### Calculated maximum zone-centre phonon frequency without LO shift and lattice parameter a for crystals of the Cu3Au type

The following 9 crystals of the Cu3Au type were calculated with PBEsol in VASP, and the table reports their maximum zone-centre phonon frequency without LO shift and lattice parameter a.

| crystal | max. phonon at Γ, no LO shift (cm⁻¹) | a (Å) |
|---|---|---|
| Ti3In | 246.5 | 4.11 |
| Nb3Si | 286.4 | 4.04 |
| TaW3 | 197.4 | 4.04 |
| ZnCu3 | 240.3 | 3.62 |
| FeAu3 | 166.5 | 4.00 |
| Au3Pb | 112.0 | 4.28 |
| NbCo3 | 266.5 | 3.58 |
| LaHg3 | 100.8 | 4.67 |
| LuTl3 | 105.4 | 4.64 |

The lattice parameter a is largest for LaHg3 and smallest for NbCo3, with values of 4.67 Å and 3.58 Å respectively. Taken as a whole, the entries with a higher maximum zone-centre phonon frequency without LO shift show a smaller lattice parameter a in most cases. A case that does not fit is the comparison of Ti3In (maximum zone-centre phonon frequency without LO shift 246.5 cm⁻¹, lattice parameter a 4.11 Å) with FeAu3 (maximum zone-centre phonon frequency without LO shift 166.5 cm⁻¹, lattice parameter a 4.00 Å), where the higher maximum zone-centre phonon frequency without LO shift is accompanied by a larger lattice parameter a.